Below are band gaps of 9 crystals that contain arsenic. None of the values is measured. They were computed in VASP 6.6.1 with PBEsol+U. Before these calculations, each structure was relaxed with PBEsol. The mean atomic mass column needs no calculation. The formula alone fixes it.

<table>
<tr><th>crystal</th><th>structure</th><th>band gap (eV)</th><th>mean atomic mass (u)</th></tr>
<tr><td>Eu4As2O</td><td>I4/mmm</td><td>0.0</td><td>110.5</td></tr>
<tr><td>ZrAsN2Cl</td><td>I-4m2</td><td>0.0</td><td>45.9</td></tr>
<tr><td>LaFeAsO</td><td>P4/nmm</td><td>0.0</td><td>71.4</td></tr>
<tr><td>NdFeAsO</td><td>P4/nmm</td><td>0.0</td><td>72.8</td></tr>
<tr><td>Zn2Sn2AsP3</td><td>C2</td><td>0.7</td><td>67.0</td></tr>
<tr><td>V2AsPO8</td><td>I-4</td><td>2.5</td><td>28.0</td></tr>
<tr><td>Y2AsPO8</td><td>I-42d</td><td>4.4</td><td>34.3</td></tr>
<tr><td>Al2AsPO8</td><td>I-4</td><td>4.6</td><td>24.0</td></tr>
<tr><td>B2AsPO8</td><td>I-4</td><td>4.8</td><td>21.3</td></tr>
</table>

Mean band gap: 3.4 eV for the 5 crystals that contain phosphorus, 0.0 eV for all others. Sorting by band gap roughly reverses the order by mean atomic mass. The crystals with a larger band gap mostly show a lower mean atomic mass. Zn2Sn2AsP3 goes against this trend. Its band gap is larger than that of ZrAsN2Cl, 0.7 eV against 0.0 eV. Yet its mean atomic mass is higher, 67.0 u against 45.9 u.